**Defect formation energy and maximum shift of a host atom for a set of silicon interstitials**

The defect formation energy and maximum shift of a host atom given here for 10 silicon interstitials are calculated values (PET-OMAD-S, UPET 0.3.1).

<table>
<tr><th>crystal</th><th>crystal structure</th><th>defect</th><th>defect formation energy (eV)</th><th>max. shift of a host atom (Å)</th></tr>
<tr><td>Zr3Cu4Si2</td><td>P-62m</td><td>Si interstitial, cell of 28 atoms</td><td>1.78</td><td>1.726</td></tr>
<tr><td>LaRhSi3</td><td>I4mm</td><td>Si interstitial, cell of 26 atoms</td><td>2.00</td><td>1.076</td></tr>
<tr><td>Si</td><td>I4_1/amd</td><td>Si interstitial, cell of 33 atoms</td><td>1.73</td><td>0.621</td></tr>
<tr><td>Zr2HfTiSi4</td><td>Pm</td><td>Si interstitial, cell of 33 atoms</td><td>3.64</td><td>0.432</td></tr>
<tr><td>Si5Ge6Sn</td><td>Pmm2</td><td>Si interstitial, cell of 25 atoms</td><td>2.93</td><td>0.261</td></tr>
<tr><td>SiGe7</td><td>P-4m2</td><td>Si interstitial, cell of 33 atoms</td><td>3.27</td><td>0.184</td></tr>
<tr><td>TaSiC2</td><td>P6_3mc</td><td>Si interstitial, cell of 33 atoms</td><td>1.71</td><td>0.177</td></tr>
<tr><td>Si7Ge3</td><td>Cm</td><td>Si interstitial, cell of 31 atoms</td><td>3.29</td><td>0.165</td></tr>
<tr><td>Si7Ge</td><td>P3m1</td><td>Si interstitial, cell of 33 atoms</td><td>2.67</td><td>0.152</td></tr>
<tr><td>BaSc4Si3</td><td>P4/mmm</td><td>Si interstitial, cell of 33 atoms</td><td>-1.12</td><td>0.081</td></tr>
</table>

Sorting the crystals by maximum shift of a host atom does not produce any clear ordering in defect formation energy. Among the listed crystals, the defect formation energy is highest for the Si interstitial in Zr2HfTiSi4 (3.64 eV) and lowest for the Si interstitial in BaSc4Si3 (-1.12 eV). The pure elements serve as the reference for exchanged atoms, and all defects are neutral.